**Results for films that contain oxygen: ionisation energy, minimum direct gap, electron affinity and surface energy**

The table lists the ionisation energy, minimum direct gap, electron affinity and surface energy of 6 films that contain oxygen, calculated with PBE+D4 in CP2K.

```
crystal       crystal structure    film  ionisation energy (eV)  minimum direct gap (eV)  electron affinity (eV)  surface energy (J/m²)
CaSO4(110)                F-43m   6.0 Å                     7.4                     5.01                    2.41                    0.2
KBrO3(11-20)                R3m  14.8 Å                     6.4                     3.59                    2.81                    0.2
Bi2SeO2(101)             I4/mmm   3.7 Å                     5.1                     1.95                    3.42                    0.6
MgO(11-20)             P6_3/mmc   5.2 Å                     5.1                     2.88                    2.28                    1.3
Bi2TeO2(101)             I4/mmm   7.7 Å                     4.2                     1.10                    3.29                    0.7
Al2O3(0001)                R-3c   8.7 Å                     6.6                     5.06                    1.57                    2.1
```

With 5.06 eV, the minimum direct gap of Al2O3(0001) is the largest in the table. The minimum direct gap of Bi2TeO2(101), 1.10 eV, is the smallest. Crystals with a higher ionisation energy tend to have a larger minimum direct gap as well, though not without exception. The trend does not hold for CaSO4(110) and Al2O3(0001). Although CaSO4(110) has the higher ionisation energy, 7.4 eV compared with 6.6 eV, its minimum direct gap of 5.01 eV is smaller than that of Al2O3(0001), 5.06 eV.